### The density of states near the Fermi level and mean nearest-neighbour distance of crystals of space group P4/mmm that contain ruthenium

This table covers 14 crystals of space group P4/mmm that contain ruthenium. Their density of states near the Fermi level and mean nearest-neighbour distance were obtained from calculations with r2SCAN in VASP. Unlike the other columns, the mean atomic mass derives from the formula rather than from the calculations.

```
crystal     DOS within 0.2 eV of the Fermi level (states/eV per atom)  mean nearest-neighbour distance (Å)  mean atomic mass (u)
La2AlRuO6                                                         0.2                                 2.06                 50.19
Sr2ZrRuO6                                                         0.2                                 2.16                 46.35
Ca2ZrRuO6                                                         0.2                                 2.14                 36.84
Ba2ZrRuO6                                                         0.2                                 2.20                 56.29
NiRu2Si2Ge                                                        0.3                                 2.50                 64.94
TiAlRu2                                                           0.6                                 2.62                 69.25
TiRu2W                                                            0.7                                 2.64                108.46
AlRu3W2                                                           0.8                                 2.64                116.31
Ti2Al5Ru                                                          0.8                                 2.72                 41.46
TaNbRu2                                                           0.8                                 2.71                119.00
Nb2AgRu                                                           0.9                                 2.76                 98.69
TaRu6W                                                            1.0                                 2.70                121.40
CuRu                                                              1.3                                 2.53                 82.31
PdRu                                                              1.4                                 2.69                103.75
```

Of all entries, the largest mean nearest-neighbour distance belongs to Nb2AgRu (2.76 Å) and the smallest mean nearest-neighbour distance to La2AlRuO6 (2.06 Å). In most pairs of crystals, the one whose density of states near the Fermi level is higher also has the larger mean nearest-neighbour distance.

One departure from the trend concerns CuRu and Ti2Al5Ru. The density of states near the Fermi level is 1.3 states/eV per atom for CuRu and 0.8 states/eV per atom for Ti2Al5Ru, while the mean nearest-neighbour distance is 2.53 Å and 2.72 Å respectively, so the mean nearest-neighbour distance of CuRu is smaller. Replacing one element by the heavier members of its group raises the mean nearest-neighbour distance at every step: Ca2ZrRuO6 2.14 Å, Sr2ZrRuO6 2.16 Å, Ba2ZrRuO6 2.20 Å.